**Table of band gap on the k-point mesh and formation energy for crystals that contain scandium**

Calculations with PBE+U in VASP 6.6.1 supplied the band gap on the k-point mesh and formation energy shown below for 13 crystals that contain scandium. Zero stands for any gap under 0.1 eV.

| crystal | structure | gap on the k-point mesh (eV) | formation energy (eV/atom) |
|---|---|---|---|
| ScMn3ZnO8 | P6_3mc | 0.0 | −2.26 |
| BaScMn4O7 | C2 | 0.1 | −2.47 |
| BaScFe2O5 | P4/nmm | 1.8 | −2.50 |
| ScV2SbO6 | R3 | 0.8 | −2.54 |
| ScNbCo2O6 | R3 | 2.3 | −2.57 |
| ScMn3B4O12 | R32 | 0.0 | −2.59 |
| Ba2ScMn3O8 | P4/mmm | 0.0 | −2.64 |
| Ca6ScCo3O12 | R32 | 1.7 | −2.71 |
| Ba4Sc2Ni2O9 | Fmmm | 2.1 | −2.79 |
| Sr4Sc2Ni2O9 | Fmmm | 2.2 | −2.80 |
| SrScFeO4 | P2_12_12_1 | 2.9 | −2.83 |
| YSc2CrO6 | Cmc2_1 | 2.0 | −3.48 |
| KSc2CrF10 | Pmma | 3.6 | −3.77 |

As a rule, though not without exceptions, the crystals whose band gap on the k-point mesh is larger have the lower formation energy. One exception is BaScFe2O5: its band gap on the k-point mesh of 1.8 eV is larger than the 0.0 eV of Ba2ScMn3O8, but its formation energy, −2.50 eV/atom, is higher than that of Ba2ScMn3O8, −2.64 eV/atom. At one end of the range stands ScMn3ZnO8, with a formation energy of −2.26 eV/atom. At the other stands KSc2CrF10, with −3.77 eV/atom.

Calculations of this kind do not show whether all of these crystals can be made, and some exist only on paper.